**Table of crystals of space group P2_1/c with their band gaps**

Here are 8 crystals of space group P2_1/c with their band gaps. The values come from HSE03 calculations run in VASP 6.6.1. Structural relaxation was done separately, with r2SCAN, before any of these values were calculated. The mean atomic mass column comes straight from the formula, not from the calculations.

| crystal | band gap (eV) | mean atomic mass (u) |
|---|---|---|
| ScOF | 6.07 | 26.7 |
| K6Si2O7 | 4.99 | 26.9 |
| LuScAl2O6 | 4.50 | 37.0 |
| LuYAl2O6 | 4.29 | 41.4 |
| LaLuAl2O6 | 4.58 | 46.4 |
| NiPtAs4 | 0.00 | 92.2 |
| K2SnI6 | 1.49 | 106.5 |
| Ag2Te | 0.00 | 114.4 |

The 5 crystals that contain oxygen have a mean band gap of 4.89 eV. The rest come to 0.50 eV. The mean atomic mass and the band gap tend to move in opposite directions here. Where the mean atomic mass is higher, the band gap is usually smaller. LaLuAl2O6 and LuScAl2O6 go against it. The mean atomic mass of LaLuAl2O6 is higher than that of LuScAl2O6 (46.4 u and 37.0 u), but the band gap of LaLuAl2O6 is larger: 4.58 eV compared with 4.50 eV.